**Computed band gaps for crystals that contain lutetium**

We calculated the band gaps of 10 crystals that contain lutetium with PBE, using FLEUR MaX-R8.1, and collected the results in this table. All geometries were relaxed with PBEsol first, and the values here were calculated on those. No calculation is needed for the mean atomic mass, since the formula fixes it.

<table>
<tr><th>crystal</th><th>structure</th><th>band gap (eV)</th><th>mean atomic mass (u)</th></tr>
<tr><td>LuNiSb</td><td>half-Heusler</td><td>0.23</td><td>118.5</td></tr>
<tr><td>LuRuB</td><td>P-62m</td><td>0.00</td><td>95.6</td></tr>
<tr><td>LuFe2Pb2</td><td>I4/mmm</td><td>0.00</td><td>140.2</td></tr>
<tr><td>LuAlO3</td><td>R-3c</td><td>5.20</td><td>50.0</td></tr>
<tr><td>LuMn6Sn6</td><td>P6/mmm</td><td>0.00</td><td>93.6</td></tr>
<tr><td>LuAlO3</td><td>R3m</td><td>3.77</td><td>50.0</td></tr>
<tr><td>LaLuAl2O6</td><td>R32</td><td>4.94</td><td>46.4</td></tr>
<tr><td>Lu3InN4</td><td>P4/mmm</td><td>0.19</td><td>87.0</td></tr>
<tr><td>LuCo3Ag2</td><td>P6/mmm</td><td>0.00</td><td>94.6</td></tr>
<tr><td>Lu4Sb3P</td><td>Pm-3m</td><td>0.00</td><td>137.0</td></tr>
</table>

Crystals with a larger band gap tend to have a lower mean atomic mass. LuNiSb and LuMn6Sn6 go against the trend. With 0.23 eV against 0.00 eV, LuNiSb has the larger band gap, yet its mean atomic mass of 118.5 u is higher than the 93.6 u of LuMn6Sn6. The mean band gap is 4.64 eV across the 3 crystals that contain oxygen, compared with 0.06 eV across the others.